For 11 crystals of space group Pmm2 that contain mercury, the density and lattice parameter a were calculated in UPET at the PET-OMAD-S level and are listed below.

```
crystal       density (g/cm³)  a (Å)
Be3HgSe2S2              5.213  3.619
MgHgTeSe                5.860  4.472
CdHgTeS                 6.653  4.367
ZnHgTeS                 6.696  4.147
Zn2Hg2Te2SeS            6.835  4.277
CuHg3S4                 7.250  3.981
HgSnTeS                 7.351  4.342
Hg8Te7Se                7.891  4.575
Ag3Hg3Sn2              11.587  4.605
Hg7Pd                  13.468  2.979
AgAuHg2                15.685  3.082
```

There is no evident trend linking lattice parameter a to density in the data below. The largest lattice parameter a in the table belongs to Ag3Hg3Sn2 (4.605 Å), the smallest to Hg7Pd (2.979 Å).